Crystals that contain zinc: band gap and mean nearest-neighbour distance

Listed below are 10 crystals that contain zinc together with their band gap and mean nearest-neighbour distance, each obtained from a PBEsol+D3(BJ) calculation in SIESTA.

| crystal | band gap (eV) | mean nearest-neighbour distance (Å) |
|---|---|---|
| ZnHgS2 (Cm) | 0.7 | 2.3863 |
| ZnCd3Te4 (P-43m) | 1.0 | 2.6907 |
| ZnCdTe2 (P-4m2) | 1.0 | 2.6713 |
| ZnIn2S4 (spinel) | 1.4 | 2.4307 |
| CdZnS2 (P3m1) | 1.6 | 2.3698 |
| Zn2SeS (Ima2) | 1.7 | 2.3503 |
| MgZnO2 (Pmn2_1) | 2.0 | 1.9641 |
| MgZnO2 (Pmc2_1) | 2.1 | 1.9624 |
| MgZnO2 (R-3m) | 2.8 | 2.0969 |
| ZnSiO3 (R-3) | 4.2 | 1.8157 |

The mean nearest-neighbour distance ranges from 1.8157 Å for ZnSiO3 up to 2.6907 Å for ZnCd3Te4. Taken as a whole, the table suggests that a smaller band gap usually accompanies a larger mean nearest-neighbour distance. An exception is ZnCd3Te4 compared with ZnHgS2: although the mean nearest-neighbour distance of ZnCd3Te4 is larger (2.6907 Å against 2.3863 Å), its band gap is larger (1.0 eV against 0.7 eV).